Here we have calculated the formation energy and minimum direct gap for 11 crystals that contain zinc, using optB86b-vdW as the method and VASP 6.6.1 as the program, and collected the results in a table. The mean atomic mass is listed only for comparison, since it can be found from the formula without any calculation.

| crystal | structure | formation energy (eV/atom) | mean atomic mass (u) | minimum direct gap (eV) |
|---|---|---|---|---|
| Mg3ZnO4 | Cmmm | -2.6129 | 25 | 3.430 |
| Mg3ZnO4 | P4/mmm | -2.6115 | 25 | 3.525 |
| Ca2ZnO3 | P-6m2 | -2.5118 | 32 | 1.716 |
| Mg2ZnO3 | P-6m2 | -2.4529 | 27 | 2.415 |
| ZnS | wurtzite | -0.9058 | 49 | 2.099 |
| Zn5Se3S2 | I-4m2 | -0.7597 | 63 | 1.411 |
| MgZn3TeSe2S | Pm | -0.7430 | 67 | 0.563 |
| Zn3PbTeSe2S | Pm | -0.5012 | 90 | 1.229 |
| Zn3GeTeSe2S | Pm | -0.4726 | 73 | 1.242 |
| ZnTe | zinc blende | -0.4124 | 96 | 1.107 |
| ZnSiAsP | I2_12_12_1 | -0.2292 | 50 | 1.233 |

There is a clear trend between the formation energy and the mean atomic mass. On the whole, the crystals with a higher formation energy also show a higher mean atomic mass. The comparison of ZnSiAsP with Zn3PbTeSe2S goes against the trend. Although ZnSiAsP has the higher formation energy of the two, -0.2292 eV/atom rather than -0.5012 eV/atom, its mean atomic mass is lower: 50 u against 90 u.